# Formation energy and mean nearest-neighbour distance of crystals of three elements

The table below lists the formation energy and mean nearest-neighbour distance of 8 crystals of three elements, as calculated with r2SCAN in VASP.

```
crystal         structure  formation energy (eV/atom)  mean nearest-neighbour distance (Å)
NbMoO5               I4mm                     -2.3394                                1.868
Nb5CN4               R-3m                     -1.0794                                2.196
CsCdH3   cubic perovskite                     -0.0579                                2.329
TiPbS3               P4mm                     -1.0611                                2.405
MgGeP2               R-3m                     -0.1017                                2.565
In4SbP3             P-43m                     -0.2944                                2.609
TaGe2Sb               R3m                      0.2539                                2.646
AgSnPb               Fmmm                      0.0796                                3.011
```

Among the crystals listed, TaGe2Sb has the highest formation energy, at 0.2539 eV/atom, and NbMoO5 the lowest, at -2.3394 eV/atom. In general, a larger mean nearest-neighbour distance goes together with a higher formation energy in this set, although the relation is not strict. An exception is In4SbP3 compared with CsCdH3: its mean nearest-neighbour distance is larger, 2.609 Å against 2.329 Å, yet its formation energy, -0.2944 eV/atom, is lower than the -0.0579 eV/atom of CsCdH3.